## Volume per atom, density and formation energy for a set of crystals of space group P3m1 that contain lead

Here we look at 10 crystals of space group P3m1 that contain lead. Their volume per atom, density and formation energy were calculated in Quantum ESPRESSO with PBEsol, and the table below shows the results. Keep in mind that the mean atomic mass needs no calculation at all: the formula alone determines it.

\begin{tabular}{lrrrr}
\hline
crystal & volume per atom (Å³) & density (g/cm³) & mean atomic mass (u) & formation energy (eV/atom) \\
\hline
SiGePb2O8 & 24.61 & 3.6 & 54 & -1.077 \\
MgPbSe2 & 31.54 & 5.1 & 97 & -0.714 \\
ZnCdPbSe3 & 28.88 & 6.0 & 104 & -0.447 \\
ZnHgPbSe3 & 29.28 & 6.7 & 118 & -0.323 \\
CdPbTeSe & 36.67 & 6.0 & 132 & -0.313 \\
Zn3Pb3Te5S & 33.71 & 6.1 & 124 & -0.256 \\
HgPb5Te3S3 & 36.41 & 6.5 & 143 & -0.196 \\
Ge5Pb3 & 28.18 & 7.3 & 123 & 0.253 \\
Ge11Pb5 & 28.01 & 6.8 & 115 & 0.257 \\
SiGe2Pb & 25.94 & 6.1 & 95 & 0.270 \\
\hline
\end{tabular}

There is a general tendency in the table for the density to increase as the formation energy increases. Not every pair follows the trend. Compare SiGe2Pb and ZnHgPbSe3: the formation energy is 0.270 eV/atom for SiGe2Pb and -0.323 eV/atom for ZnHgPbSe3, while the density is 6.1 g/cm³ and 6.7 g/cm³, so here the density is lower for the crystal whose formation energy is higher. The density ranges from 3.6 g/cm³ for SiGePb2O8 up to 7.3 g/cm³ for Ge5Pb3.